Computed formation energy and effective electron mass of crystals that contain oxygen

This memo covers 10 crystals that contain oxygen. For each one the table gives formation energy and effective electron mass, as calculated with WC in GPAW 26.7.0.

| crystal | structure | formation energy (eV/atom) | electron mass (mₑ) |
|---|---|---|---|
| Ba3SnO4 | Amm2 | -2.287 | 1.12 |
| SiO2 | P4_12_12 | -2.773 | 0.54 |
| K2Na2Br2O | I4/mmm | -1.452 | 0.37 |
| Al2CO | I-42d | -1.265 | 0.37 |
| CsAlO2 | Fd-3m | -2.556 | 0.34 |
| MgTiO3 | cubic perovskite | -2.588 | 0.32 |
| ScGa3O6 | R3 | -2.317 | 0.31 |
| ScGaIn2O6 | R3 | -2.163 | 0.27 |
| SnSiO4 | Cmmm | -2.110 | 0.27 |
| SnSiO4 | P-4m2 | -1.795 | 0.23 |

Knowing the formation energy of a crystal here tells you little about its effective electron mass. Ba3SnO4 and ScGa3O6 have nearly the same formation energy (-2.287 eV/atom and -2.317 eV/atom), but their values for effective electron mass differ clearly: 1.12 mₑ against 0.31 mₑ. The largest effective electron mass in the table belongs to Ba3SnO4, at 1.12 mₑ, and the smallest to SnSiO4 (P-4m2), at 0.23 mₑ.